# Overview of the distance to the site's neighbours and change in volume per atom of point defects in crystals that contain aluminium

For 17 point defects in crystals that contain aluminium, I calculated the distance to the site's neighbours and change in volume per atom with CHGNet 0.3.0 as implemented in the chgnet package. The results are collected in the following table.

| crystal | crystal structure | defect | mean distance to neighbours (Å) | change in volume (%) |
|---|---|---|---|---|
| AlP | wurtzite | 25% S | 2.44 | -2.0 |
| ScAlO3 | R3c | 25% Zr | 2.14 | 6.5 |
| Al2O3 | R-3c | Ir-doped, cell of 40 atoms | 2.07 | 1.9 |
| AlNi | R-3m | 25% Co | 2.61 | -0.3 |
| AlBO3 | R-3c | 4.17% P | 1.66 | 4.2 |
| Al2GaB2N5 | R3m | Si-doped, cell of 40 atoms | 1.74 | -0.6 |
| YScAl2O6 | R3 | Hg-doped, cell of 40 atoms | 2.32 | 1.5 |
| Sc5Al2N7 | I-4m2 | 14.3% C | 2.10 | 2.1 |
| ZrAlB4 | Pmmm | 12.5% Cd, +1% biaxial strain in the (001) plane | 2.54 | 0.9 |
| GaAlP2 | P3m1 | 16.7% Se | 2.59 | 2.2 |
| AlPt | P2_13 | Ni-doped, cell of 64 atoms | 2.57 | -0.5 |
| Al2CuIr | P4/mmm | 12.5% Zn | 2.62 | 0.1 |
| ScAl2 | cubic Laves | 6.25% Hf | 3.15 | -0.2 |
| Ga3AlN4 | Pm | 6.25% C | 1.96 | 0.9 |
| AlInCu2O4 | P-6m2 | 12.5% N | 1.94 | 1.1 |
| LaYAl2O6 | R32 | Mg-doped, cell of 40 atoms | 2.03 | 1.5 |
| Al5In3N8 | Pm | Zn-doped, cell of 32 atoms | 2.07 | -1.3 |

ScAl2 with 6.25% Hf has the largest distance to the site's neighbours in the table, at 3.15 Å, while the smallest distance to the site's neighbours, 1.66 Å, belongs to AlBO3 with 4.17% P. The change in volume per atom and the distance to the site's neighbours do not appear to be related in any clear way here. The mean distance to the site's neighbours is 1.97 Å among the 4 crystals that contain nitrogen and 2.36 Å among the others.